Computed work function and density of states near the Fermi level, films that contain arsenic

SIESTA 5.4.2 was used with PBE to calculate the work function and density of states near the Fermi level of the 13 films that contain arsenic tabulated below. The crystal structures had been relaxed beforehand with PBEsol, not with the method used for these calculations.

\begin{tabular}{lrrrr}
\hline
crystal & crystal structure & film & work function (eV) & DOS within 0.2 eV of the Fermi level (states/eV per atom) \\
\hline
Ni2AsP(11-20) & P-6m2 & 3.5 Å & 4.790 & 0.53 \\
NiAs2(100) & Pnnm & 4.7 Å & 4.680 & 0.63 \\
WAs2(100) & C2/m & 11.9 Å & 4.537 & 0.56 \\
Mo2As2O(0001) & R-3m & 12.6 Å & 4.528 & 0.83 \\
Ga2Pd4SbAs(100) & – & 7 Å, As at the surface & 4.484 & 0.48 \\
TaSiAs(100) & P4/nmm & 8.7 Å & 4.377 & 0.46 \\
NbSiAs(100) & P4/nmm & 10.4 Å & 4.294 & 0.41 \\
RbCd4As3(11-20) & R-3m & 11.2 Å & 3.900 & 0.06 \\
YCuAs2(100) & P4/nmm & 7.7 Å & 3.872 & 0.32 \\
SrRu2As2(100) & I4/mmm & 6.2 Å & 3.561 & 0.59 \\
BaPd2As2(100) & I4/mmm & 6.7 Å & 3.373 & 0.53 \\
BaAg2As2(100) & I4/mmm & 9.0 Å & 3.082 & 0.22 \\
CsZr2As2(100) & I4/mmm & 4.5 Å & 2.409 & 1.25 \\
\hline
\end{tabular}

Of the crystals listed, CsZr2As2(100) has the smallest work function (2.409 eV) and Ni2AsP(11-20) the largest (4.790 eV). No consistent link between work function and density of states near the Fermi level is apparent in these data.